# Crystals of space group R-3m and their Poisson's ratio and maximum zone-centre phonon frequency without LO shift

Below you will find 20 crystals of space group R-3m. Their Poisson's ratio and maximum zone-centre phonon frequency without LO shift were computed with PET-OMAD-S in UPET.

| crystal | Poisson's ratio | max. phonon at Γ, no LO shift (cm⁻¹) |
|---|---|---|
| Zr2Ti4NbN7 | 0.265 | 604.76 |
| K2HCl | 0.241 | 567.55 |
| NbAuN2 | 0.375 | 718.47 |
| Nb5CN4 | 0.295 | 658.36 |
| Al3Cu | 0.363 | 321.64 |
| Ti2PN | 0.277 | 547.98 |
| GaAuO2 | 0.336 | 642.49 |
| NaInO2 | 0.247 | 465.45 |
| YSc3As4 | 0.243 | 278.45 |
| KLuS2 | 0.306 | 244.91 |
| NaCoO2 | 0.265 | 578.40 |
| Ca2NCl | 0.229 | 424.86 |
| ZrTaC2 | 0.242 | 683.97 |
| YScIn2N4 | 0.283 | 571.21 |
| ZrHf2N2 | 0.268 | 516.23 |
| CuInS2 | 0.417 | 425.87 |
| Sc6AlN7 | 0.190 | 673.37 |
| MgGeN2 | 0.186 | 674.55 |
| Ta2Nb3C5 | 0.286 | 671.93 |
| Mg3ZnSi2O8 | 0.277 | 801.07 |

Among these crystals, Mg3ZnSi2O8 has the highest maximum zone-centre phonon frequency without LO shift (801.07 cm⁻¹) and KLuS2 the lowest (244.91 cm⁻¹). We do not see any clear link between Poisson's ratio and maximum zone-centre phonon frequency without LO shift for these crystals. The 3 crystals that contain carbon have a mean maximum zone-centre phonon frequency without LO shift of 671.42 cm⁻¹. For the others the mean is 532.78 cm⁻¹. Compare YSc3As4 and ZrTaC2. Their Poisson's ratio is close (0.243 versus 0.242), while their maximum zone-centre phonon frequency without LO shift is not (278.45 cm⁻¹ versus 683.97 cm⁻¹).